Table of maximum gap near the Fermi level and maximum shift of a host atom for point defects in crystals that contain copper

For 12 point defects in crystals that contain copper, the table gives the maximum gap near the Fermi level and maximum shift of a host atom as calculated with PBE using VASP.

| crystal | crystal structure | defect | max. gap near the Fermi level (eV) | max. shift of a host atom (Å) |
|---|---|---|---|---|
| RbLiCu2Te2 | P-3m1 | Cu-on-Li antisite, cell of 24 atoms | 0.31 | 0.82 |
| GaCuW2O8 | P2 | W vacancy (6-fold site), cell of 23 atoms | 1.82 | 0.39 |
| AlIn2Cu3O6 | C2/m | O vacancy (next to 1 Al and 1 Cu), cell of 35 atoms | 1.22 | 0.37 |
| TaCu3Se4 | P-43m | Se vacancy, cell of 31 atoms | 1.31 | 0.28 |
| MgCu2O4 | I4_1/a | Mg vacancy, cell of 27 atoms | 0.28 | 0.22 |
| AlInCu2O4 | Pnnm | In-on-Al antisite, cell of 32 atoms | 0.86 | 0.21 |
| Cu3AgBr4 | P-42m | Cu-on-Ag antisite, −2% biaxial strain in the (001) plane, cell of 32 atoms | 0.37 | 0.20 |
| LiCuO | Cmme | Li-on-Cu antisite, cell of 24 atoms | 1.34 | 0.19 |
| CuI | zinc blende | Cu-on-I antisite, cell of 32 atoms | 1.54 | 0.19 |
| GaInCu2S4 | I-4 | In vacancy, cell of 31 atoms | 0.59 | 0.16 |
| TaCu3S4 | P-43m | Cu-on-Ta antisite, cell of 32 atoms | 1.47 | 0.09 |
| ScInCu2O4 | P2/m | In-on-Sc antisite, cell of 32 atoms | 1.08 | 0.06 |

The largest maximum shift of a host atom is found for the Cu-on-Li antisite in RbLiCu2Te2 and the smallest for the In-on-Sc antisite in ScInCu2O4, with 0.82 Å and 0.06 Å. The maximum shift of a host atom does not follow the maximum gap near the Fermi level in any clear way here.